**Calculated band gaps for crystals that contain rubidium**

Using Elk 10.4.9 with PW91, the band gaps were calculated for 6 crystals that contain rubidium, and the results are collected in the table below. The crystal structures used here had been relaxed beforehand with a different method, PBEsol. The mean atomic mass does not come from the calculations, since it is fixed by the chemical formula.

| crystal | mean atomic mass (u) | band gap (eV) |
|---|---|---|
| RbF (rock salt) | 52 | 5.8 |
| RbBr (CsCl type) | 83 | 4.2 |
| RbH (rock salt) | 43 | 2.9 |
| CsRb3H4 (Pm-3m) | 49 | 2.5 |
| CsRbH2 (P4/mmm) | 55 | 2.1 |
| Cs3RbH4 (Pm-3m) | 61 | 1.8 |

Comparing the mean atomic mass with the band gap does not show a clear pattern in this table. RbF has the largest band gap in the table (5.8 eV), while the smallest band gap belongs to Cs3RbH4 (1.8 eV). For the crystals that contain caesium, 3 in total, the mean band gap is 2.1 eV. For the rest it is 4.3 eV.